We report here the transverse speed of sound, volume per atom, elastic constant C44 and elastic constant C11 of 15 crystals that contain hafnium, each calculated with MACE-MPA-0 in MACE.

| crystal | structure | transverse speed of sound (km/s) | volume per atom (Å³) | C44 (GPa) | C11 (GPa) |
|---|---|---|---|---|---|
| Hf2Ta3C5 | I4/mmm | 4.07 | 11.643 | 203.2 | 635.1 |
| ZrHf4C4O | R3m | 3.72 | 12.528 | 148.2 | 495.1 |
| HfTi2V2N5 | R3m | 3.93 | 9.723 | 143.2 | 378.6 |
| HfCrC2 | P4/mmm | 3.94 | 10.644 | 136.8 | 404.9 |
| Hf3Co3Si2Ge | P-6 | 2.97 | 14.787 | 135.8 | 284.6 |
| HfVN2 | P3m1 | 3.34 | 10.260 | 124.4 | 394.8 |
| HfSi4C5 | I-4 | 4.05 | 11.604 | 114.6 | 282.1 |
| HfN | rock salt | 3.06 | 11.648 | 108.0 | 505.8 |
| BaSr2Hf3O9 | P-3m1 | 3.57 | 14.422 | 105.5 | 288.7 |
| ZrHfMoN3 | I4mm | 3.32 | 11.511 | 77.8 | 453.2 |
| Hf2V2N3 | R3m | 3.02 | 11.314 | 75.3 | 390.4 |
| HfCoSi | half-Heusler | 2.80 | 15.912 | 67.7 | 291.4 |
| Hf12CoAgBi4 | P-62m | 1.87 | 21.873 | 67.6 | 174.6 |
| Hf3Sn3N8 | R-3m | 2.96 | 13.514 | 59.9 | 298.4 |
| HfWGeC | R3m | 2.22 | 14.560 | 45.8 | 288.9 |

Across the table, transverse speed of sound and volume per atom broadly move in opposite directions. One departure from this trend involves Hf2Ta3C5 and HfVN2: although the transverse speed of sound of Hf2Ta3C5 is higher (4.07 km/s versus 3.34 km/s), its volume per atom, 11.643 Å³, is larger than that of HfVN2, 10.260 Å³.

Hf12CoAgBi4 shows the largest volume per atom in the set, 21.873 Å³, and HfTi2V2N5 the smallest, 9.723 Å³. For the 3 entries that contain cobalt, the mean volume per atom is 17.524 Å³, against 11.948 Å³ for the others.

Not all of these crystals are necessarily accessible, since calculations of this kind do not address whether they can be made, and some exist only on paper.